**Densities for a set of crystals of four elements**

The densities given here for 15 crystals of four elements are calculated values (r2SCAN, the unnamed code). Values of the mean atomic mass were obtained from the formula, not from the calculations.

```
crystal	structure	mean atomic mass (u)	density (g/cm³)
Cs3TlSn2Cl12	P-4m2	70.33	3.777
Cs2Pb2I5Br	I4/mmm	139.46	4.693
CaZnGeSe3	P-6	69.17	4.655
Mg2Zn3SeS4	I-4m2	45.20	3.509
Ti4Ni3IrSi4	Pm	56.01	6.963
LiBiTeO6	Imma	48.83	5.260
K2Au2GeSe4	Fddd	95.63	5.562
Al3InAsP3	Cm	45.45	3.390
LaYAl2O6	R32	37.78	5.948
SrCuAuGe2	I-4m2	98.68	8.208
GePbTeSe	P4/mmm	121.60	6.956
MgTiTa2O8	P2	46.84	7.093
NbAlPb2O6	Amm2	63.03	8.497
Ba2ZrHfO6	Fm-3m	64.04	7.222
Cs2Sn2I3Br3	Cmmm	112.37	4.244
```

The mean atomic mass and the density show no systematic relation here.